We used GPAW with r2SCAN to calculate the effective hole mass and minimum direct gap of 6 crystals that contain selenium. The table shows the values. The structures used here had been relaxed with r2SCAN+rVV10. The mean atomic mass follows directly from the formula and was not calculated.

```
crystal     structure  hole mass (mₑ)  minimum direct gap (eV)  mean atomic mass (u)
PtSnSe2S2          Pm             0.5                     1.34                  89.3
Mo4TeSe3S4         Pm             1.0                     1.27                  73.0
GeSe             Pnma             1.2                     1.03                  75.8
Sn2TeSe        Pmn2_1             0.2                     0.97                 111.0
Ge4TeSe3       P2_1/m             0.5                     0.88                  81.9
Ge4Te3Se           Pm             0.1                     0.51                  94.0
```

The largest effective hole mass in the table is that of GeSe, 1.2 mₑ. The smallest is that of Ge4Te3Se, 0.1 mₑ. The effective hole mass tends to be smaller in crystals whose mean atomic mass is higher. The tendency does not hold for GeSe and Mo4TeSe3S4. Although the mean atomic mass of GeSe is higher (75.8 u against 73.0 u), its effective hole mass is larger (1.2 mₑ against 1.0 mₑ).